**Formation energy, mean nearest-neighbour distance and density in a set of crystals of space group P4/mmm**

We consider 12 crystals of space group P4/mmm. Their formation energy, mean nearest-neighbour distance and density were calculated with MACE at the MACE-MPA-0 level and are listed below.

| crystal | formation energy (eV/atom) | mean nearest-neighbour distance (Å) | density (g/cm³) |
|---|---|---|---|
| CuSiSb2 | 0.421 | 2.9662 | 6.8 |
| InCuSn2 | 0.202 | 3.1925 | 7.3 |
| KLaRu2Se6 | −0.695 | 2.6444 | 6.0 |
| SrNbSeO2 | −2.157 | 2.3396 | 5.5 |
| Li6BiSb | −0.586 | 2.8646 | 4.2 |
| CaGe2PbO6 | −1.883 | 2.0800 | 7.1 |
| Cu9Pt2Rh | −0.084 | 2.6258 | 11.4 |
| TiGa3 | −0.172 | 2.8169 | 6.2 |
| Y2MgSnO6 | −2.581 | 2.0975 | 5.5 |
| Ta3Ru5W2 | −0.127 | 2.7381 | 15.1 |
| ZrWN2 | −0.843 | 2.2353 | 11.1 |
| Pt5SiSb | −0.444 | 2.5636 | 16.3 |

The formation energy ranges from −2.581 eV/atom for Y2MgSnO6 to 0.421 eV/atom for CuSiSb2. As the formation energy increases, the mean nearest-neighbour distance mostly increases too. Not every pair follows this pattern. For Cu9Pt2Rh the formation energy is −0.084 eV/atom and for Li6BiSb it is −0.586 eV/atom, so Cu9Pt2Rh has the higher formation energy, yet the mean nearest-neighbour distance of Cu9Pt2Rh, 2.6258 Å, is smaller than the 2.8646 Å of Li6BiSb. For the 3 crystals that contain oxygen, the formation energy averages −2.207 eV/atom, against −0.259 eV/atom for the other crystals.